# The net spin moment per atom, formation energy and degree of spin polarisation near the Fermi level of crystals that contain cobalt

For a first look at crystals that contain cobalt, the table shows the net spin moment per atom, formation energy and degree of spin polarisation near the Fermi level of 12 of them, as calculated with PBEsol in VASP 6.6.1. One column is different from the rest: the mean atomic mass follows from the formula and is not a calculated result.

```
crystal             mean atomic mass (u)  net moment per atom (μB)  formation energy (eV/atom)  degree of spin polarisation (%)
CoCu3Ag (Imm2)                      71.5                      0.31                        0.21                               65
FeCo2Ni (P2/m)                      58.1                      1.59                        0.00                               60
ZrCoN2 (R-3m)                       44.5                      0.24                       -0.86                               85
Mn2CoPt (P4/mmm)                    91.0                      2.24                       -0.10                               63
CoNiCu2 (Imm2)                      61.2                      0.49                        0.11                               67
ZnCoSO (P3m1)                       43.1                      0.74                       -0.55                               85
Mn2CoRh (Heusler)                   67.9                      2.01                        0.00                               78
Co2Ni2Pt3Ru (P4mm)                 115.2                      0.47                       -0.03                               34
CoAg3 (Imm2)                        95.6                      0.40                        0.33                               70
Lu2FeCoC2 (Pmmm)                    81.5                      0.24                       -0.33                               23
CoNiSe2 (R-3m)                      68.9                      0.12                       -0.02                               58
MnCoTe2 (Pmma)                      92.3                      0.61                       -0.06                                1
```

In this table, the net spin moment per atom and the degree of spin polarisation near the Fermi level are not related in any clear way. If you take only the 3 crystals that contain manganese, their net spin moment per atom averages 1.62 μB, compared with 0.51 μB for the rest. One caution: these calculations can't show whether every crystal here can be made. Some are only known on paper.